## Mean nearest-neighbour distance and transverse speed of sound of crystals that contain titanium

We calculate the mean nearest-neighbour distance and transverse speed of sound of 13 crystals that contain titanium with LDA in SIESTA and collect the values in the table below. The mean atomic mass does not come from the calculations. It follows from the formula.

| crystal | mean nearest-neighbour distance (Å) | mean atomic mass (u) | transverse speed of sound (km/s) |
|---|---|---|---|
| Ti3Pb2S2 (R-3m) | 2.5194 | 88.87 | 2.3 |
| TiNbMo2 (C2/m) | 2.6856 | 83.17 | 2.7 |
| TiSe2 (Pa-3) | 2.5606 | 68.60 | 2.5 |
| TiAs (rock salt) | 2.5515 | 61.39 | 3.4 |
| TiZn3 (Cu3Au type) | 2.6735 | 61.00 | 2.8 |
| TiBiO3 (cubic perovskite) | 2.1128 | 60.97 | 2.5 |
| TiAlCu2 (Heusler) | 2.5538 | 50.49 | 3.2 |
| TiMoN2 (P-3m1) | 2.1165 | 42.96 | 5.6 |
| ZrTiN2 (P4/mmm) | 2.1908 | 41.78 | 5.2 |
| TiP (rock salt) | 2.4483 | 39.42 | 4.6 |
| TiS2 (Pa-3) | 2.4215 | 37.33 | 3.1 |
| SrCaTi2O6 (Fm-3m) | 2.0776 | 31.94 | 5.2 |
| TiVN2 (P-3m1) | 2.0666 | 31.71 | 5.9 |

The transverse speed of sound ranges from 2.3 km/s for Ti3Pb2S2 to 5.9 km/s for TiVN2. Crystals with a higher transverse speed of sound mostly have a lower mean atomic mass. Compare TiMoN2 with TiS2: TiMoN2 has the higher transverse speed of sound (5.6 km/s versus 3.1 km/s) but the higher mean atomic mass (42.96 u versus 37.33 u). The 3 crystals that contain nitrogen have a mean transverse speed of sound of 5.6 km/s, the others one of 3.2 km/s.